We look at 11 gallium vacancies in this table. The columns hold the maximum shift of a host atom, defect formation energy and outward shift of the neighbours. Every value was calculated with UPET 0.3.1 using PET-OMat-S+D3(BJ).

| crystal | crystal structure | defect | max. shift of a host atom (Å) | defect formation energy (eV) | mean outward shift of neighbours (Å) |
|---|---|---|---|---|---|
| GaS | R-3m | Ga vacancy, +2.4% biaxial strain in the (0001) plane, cell of 51 atoms | 1.201 | 0.769 | -0.6 |
| GaIn3Te2Se2 | P3m1 | Ga vacancy, cell of 31 atoms | 1.056 | 1.761 | -0.6 |
| GaSe | P-6m2 | Ga vacancy (site 2 of 2), −0.75% biaxial strain in the (0001) plane, cell of 31 atoms | 0.889 | 1.175 | -0.5 |
| AlGaInP3 | C2 | Ga vacancy (site 1 of 2), cell of 35 atoms | 0.696 | 4.200 | -0.3 |
| GaCuI4 | I-4 | Ga vacancy, cell of 29 atoms | 0.501 | 3.209 | -0.3 |
| AlGa3Sb4 | Pmm2 | Ga vacancy (site 2 of 2), cell of 31 atoms | 0.396 | 1.930 | -0.4 |
| AlGa5As6 | P3m1 | Ga vacancy (site 1 of 5), cell of 47 atoms | 0.381 | 2.873 | -0.2 |
| Ga3InP4 | R3m | Ga vacancy (site 3 of 3), cell of 31 atoms | 0.305 | 4.262 | -0.1 |
| AlGa3In4N8 | P-4 | Ga vacancy (site 2 of 2), cell of 31 atoms | 0.291 | 6.907 | 0.3 |
| GaAlAs2 | P-4m2 | Ga vacancy, cell of 31 atoms | 0.276 | 3.493 | -0.3 |
| GaAlN2 | P3m1 | Ga vacancy (site 2 of 2), cell of 31 atoms | 0.150 | 7.316 | 0.1 |

A rough rule holds in this set. A higher defect formation energy tends to come with a larger outward shift of the neighbours. Treat it as a tendency only. The trend does not hold for every pair. Compare the Ga vacancy in AlGaInP3 with the Ga vacancy in AlGa5As6. The defect formation energy of the Ga vacancy in AlGaInP3 is 4.200 eV, that of the Ga vacancy in AlGa5As6 is 2.873 eV. But the outward shift of the neighbours of the Ga vacancy in AlGaInP3 is smaller, at -0.3 Å against -0.2 Å. Which crystal has the highest defect formation energy? It is the Ga vacancy in GaAlN2, at 7.316 eV. The lowest belongs to the Ga vacancy in GaS, at 0.769 eV. The defect energies refer to exchange of atoms with the pure elements. The defects themselves are neutral.